**Computed values of mean nearest-neighbour distance and formation energy for crystals of space group F-43m that contain molybdenum**

The table below lists the mean nearest-neighbour distance and formation energy of 16 crystals of space group F-43m that contain molybdenum. All values were calculated with PBE using GPAW 26.7.0.

| crystal | mean nearest-neighbour distance (Å) | formation energy (eV/atom) |
|---|---|---|
| NaLaMgMoO6 | 2.10 | -2.4653 |
| RbLaMgMoO6 | 2.12 | -2.4196 |
| CaLaTlMoO6 | 2.16 | -2.2420 |
| LaMgTlMoO6 | 2.12 | -2.2403 |
| LaMnTlMoO6 | 2.14 | -1.9471 |
| LaZnTlMoO6 | 2.13 | -1.9329 |
| LaTlCdMoO6 | 2.15 | -1.8188 |
| AlMo4Se8 | 2.45 | -0.6350 |
| FeMo4Se8 | 2.45 | -0.4787 |
| GaMo4Te8 | 2.65 | -0.2536 |
| TiAlWMo | 2.73 | -0.1179 |
| TiCo4Mo | 2.47 | -0.1036 |
| TiCoNiMo | 2.57 | -0.0507 |
| TiAlCoMo | 2.66 | -0.0345 |
| NbNiWMo | 2.71 | 0.1011 |
| AlCu2Mo | 2.62 | 0.1688 |

The largest mean nearest-neighbour distance in the table is found for TiAlWMo (2.73 Å), and the smallest mean nearest-neighbour distance for NaLaMgMoO6 (2.10 Å). Crystals with a larger mean nearest-neighbour distance tend to have a higher formation energy as well. An exception is provided by TiAlWMo and AlCu2Mo. The mean nearest-neighbour distance is larger for TiAlWMo, at 2.73 Å compared with 2.62 Å, yet the formation energy of TiAlWMo is lower, at -0.1179 eV/atom compared with 0.1688 eV/atom.